Using PBEsol calculations run in VASP 6.6.1, the Fermi velocity, net spin moment per atom, lattice parameter c and volume per atom were determined for 7 crystals of the NiAs type. The results are shown below.

\begin{tabular}{lrrrr}
\hline
crystal & mean Fermi velocity (×10⁵ m/s) & net moment per atom (μB) & c (Å) & volume per atom (Å³) \\
\hline
SmY & 0.7 & 3.32 & 11.617 & 31.98 \\
MnN & 2.1 & 0.86 & 4.890 & 7.96 \\
MnP & 3.1 & 0.56 & 5.436 & 11.91 \\
CoNi & 3.2 & 1.15 & 8.013 & 10.38 \\
CoPd & 3.3 & 1.11 & 8.410 & 12.76 \\
FeSb & 3.3 & 0.57 & 4.947 & 16.71 \\
CoPt & 3.6 & 1.09 & 8.434 & 13.07 \\
\hline
\end{tabular}

At 3.6 ×10⁵ m/s, the Fermi velocity of CoPt is highest among these crystals, and at 0.7 ×10⁵ m/s, that of SmY is lowest. No clear relation between the net spin moment per atom and the Fermi velocity is apparent in this table.